### Calculated band gap, density and mean nearest-neighbour distance of crystals that contain yttrium

Calculated values of the band gap, density and mean nearest-neighbour distance are reported here for 9 crystals that contain yttrium. All calculations used WC as implemented in SIESTA 5.4.2.

| crystal | structure | band gap (eV) | density (g/cm³) | mean nearest-neighbour distance (Å) |
|---|---|---|---|---|
| Y2SiGeO7 | Cm | 4.341 | 4.368 | 1.792 |
| Y2HfTiO7 | Cm | 4.223 | 5.092 | 1.944 |
| YAl2InN4 | P2/m | 1.241 | 5.928 | 2.149 |
| Y2AuO4 | I4/mmm | 0.000 | 7.761 | 2.178 |
| Y2AlN3 | C2/m | 0.525 | 5.311 | 2.196 |
| LaYN2 | R-3m | 0.147 | 6.508 | 2.510 |
| Y3ZnTlP4 | P-43m | 0.872 | 4.178 | 2.623 |
| YIn3As2Br6 | Fmmm | 0.000 | 4.873 | 2.732 |
| YMg | CsCl type | 0.000 | 3.538 | 3.256 |

Separating the table into the 3 crystals that contain oxygen and the rest gives mean values of band gap of 2.855 eV and 0.464 eV, respectively. As a rule, though not without exception, the crystals with a larger mean nearest-neighbour distance show a smaller band gap. Y3ZnTlP4 and Y2AuO4 run against this tendency. The mean nearest-neighbour distance of Y3ZnTlP4 is larger (2.623 Å against 2.178 Å), yet its band gap is larger (0.872 eV against 0.000 eV).

Band gaps calculated with WC are usually smaller than measured values.